# Computed density of states near the Fermi level, maximum atomic spin moment and degree of spin polarisation near the Fermi level for crystals of space group P4/mmm

The table we put together listed the density of states near the Fermi level, maximum atomic spin moment and degree of spin polarisation near the Fermi level of 7 crystals of space group P4/mmm, all calculated with WC in FLEUR MaX-R8.1. The geometries came from an earlier relaxation with r2SCAN.

```json
[
  {"crystal": "MnGa2", "DOS within 0.2 eV of the Fermi level (states/eV per atom)": 0.4, "max. spin moment of an atom (μB)": 1.64, "degree of spin polarisation (%)": 2.81},
  {"crystal": "Mn5Al4Ga", "DOS within 0.2 eV of the Fermi level (states/eV per atom)": 1.1, "max. spin moment of an atom (μB)": 2.19, "degree of spin polarisation (%)": 52.96},
  {"crystal": "Mn4Al5Ni", "DOS within 0.2 eV of the Fermi level (states/eV per atom)": 0.5, "max. spin moment of an atom (μB)": 2.41, "degree of spin polarisation (%)": 30.17},
  {"crystal": "Mn2AlCo4Ge", "DOS within 0.2 eV of the Fermi level (states/eV per atom)": 0.4, "max. spin moment of an atom (μB)": 2.77, "degree of spin polarisation (%)": 93.65},
  {"crystal": "MnIn2", "DOS within 0.2 eV of the Fermi level (states/eV per atom)": 0.8, "max. spin moment of an atom (μB)": 2.97, "degree of spin polarisation (%)": 24.33},
  {"crystal": "Mn2CoPt", "DOS within 0.2 eV of the Fermi level (states/eV per atom)": 0.5, "max. spin moment of an atom (μB)": 3.37, "degree of spin polarisation (%)": 73.75},
  {"crystal": "Mn4In5Ni", "DOS within 0.2 eV of the Fermi level (states/eV per atom)": 0.7, "max. spin moment of an atom (μB)": 3.42, "degree of spin polarisation (%)": 41.57}
]
```

Between density of states near the Fermi level and maximum atomic spin moment we found no clear relation in this table.